### Band gaps, computed for crystals that contain oxygen

Below you'll find the band gaps of 11 crystals that contain oxygen. Everything was calculated in VASP 6.6.1 at the SCAN level. The atomic positions and cells were relaxed with r2SCAN first. The mean atomic mass is fixed by the formula alone and isn't an output of the calculations.

```
crystal              mean atomic mass (u)  band gap (eV)
CuWO4 (P-1)                            52           0.00
ZrHfSiO6 (P3m1)                        44           2.86
Zr3TiO8 (Pmm2)                         37           3.02
MgZn3O4 (R-3m)                         36           2.16
BaSr2Nb3O9 (P4/mmm)                    49           0.00
SiO2 (P6_222)                          20           6.20
WO2 (rutile)                           72           0.00
ZrTiPb2O6 (P4/mmm)                     65           2.04
TaNb2VO8 (Cmm2)                        45           0.00
WTeO6 (Cmmm)                           51           1.55
SiGeO4 (C222_1)                        27           5.11
```

Crystals with a higher mean atomic mass mostly have a smaller band gap. It doesn't hold for ZrTiPb2O6 compared with TaNb2VO8. Its mean atomic mass is higher (65 u against 45 u), yet its band gap, at 2.04 eV, is larger than that of TaNb2VO8, at 0.00 eV. Take the 3 crystals that contain silicon: mean band gap 4.72 eV. The others: mean band gap 1.10 eV.